**Minimum direct gaps of crystals that contain selenium: calculated values**

Using VASP with HSE06, I calculated the minimum direct gaps of 11 crystals that contain selenium, and these are the values. The geometries used here had been relaxed with r2SCAN+D3(BJ) in advance. The mean atomic mass requires no calculation beyond the formula itself.

| crystal | mean atomic mass (u) | minimum direct gap (eV) |
|---|---|---|
| Sb2TeSeS (R3m) | 96 | 1.0 |
| Al2TeSe (P-6m2) | 65 | 1.9 |
| WSe3 (P-42_1m) | 105 | 1.4 |
| MoSeS (Pm) | 69 | 1.6 |
| WSe3 (P4/ncc) | 105 | 0.9 |
| BiSbTe2Se (R3m) | 133 | 0.5 |
| GaInTeSe (R3m) | 98 | 1.2 |
| ZnHgSe2 (P-4m2) | 106 | 0.9 |
| BiSbTeSe2 (R3m) | 123 | 0.9 |
| W2TeSe3 (P3m1) | 122 | 1.5 |
| ZrSe2 (CdI2 type) | 83 | 1.8 |

The largest minimum direct gap I found is that of Al2TeSe (1.9 eV). The smallest minimum direct gap is that of BiSbTe2Se (0.5 eV). Crystals with a larger minimum direct gap mostly have a lower mean atomic mass. This does not hold for W2TeSe3 and Sb2TeSeS. With 1.5 eV against 1.0 eV, W2TeSe3 has the larger minimum direct gap, yet its mean atomic mass is higher: 122 u against 96 u.